Crystals of two elements: volume per atom and density

We calculated the volume per atom and density of 17 crystals of two elements with PBE, using VASP. The results are shown in the table below.

| crystal | structure | volume per atom (Å³) | density (g/cm³) |
|---|---|---|---|
| InOs | R-3m | 17.4 | 14.56 |
| HfO2 | P2_12_12 | 11.0 | 10.62 |
| Co2Ru | cubic Laves | 12.0 | 10.07 |
| Rh2N | P6/mmm | 12.9 | 9.44 |
| Cr3Co | Cu3Au type | 11.3 | 7.89 |
| In4Ru | P4/nbm | 25.2 | 7.38 |
| Cu4W | P6/mmm | 21.0 | 6.93 |
| Sn2Te | P4/nmm | 30.5 | 6.62 |
| Ga3In2 | I4/mmm | 24.8 | 5.87 |
| InTe4 | Pm-3m | 40.3 | 5.15 |
| AlGa2 | P-6m2 | 18.1 | 5.09 |
| Ge2P | antifluorite | 20.4 | 4.79 |
| MgGe2 | R-3m | 21.5 | 4.37 |
| As2F3 | P-3m1 | 16.2 | 4.25 |
| Ti4B | I4/mmm | 17.1 | 3.92 |
| Si2B3 | Cm | 10.6 | 2.78 |
| Si5N | Cm | 16.7 | 2.56 |

The volume per atom spans a range from 10.6 Å³ for Si2B3 up to 40.3 Å³ for InTe4. These are the smallest and largest values in the table. In this table, the volume per atom and the density do not seem to be related in any clear way. The density of a crystal is its mean atomic mass divided by its volume per atom. With the mass in u and the volume in Å³, multiplying by 1.6605 gives the density in g/cm³. It is instructive to compare InOs with Ti4B. Their volume per atom is almost the same (17.4 Å³ and 17.1 Å³), yet the density is 14.56 g/cm³ for InOs and 3.92 g/cm³ for Ti4B.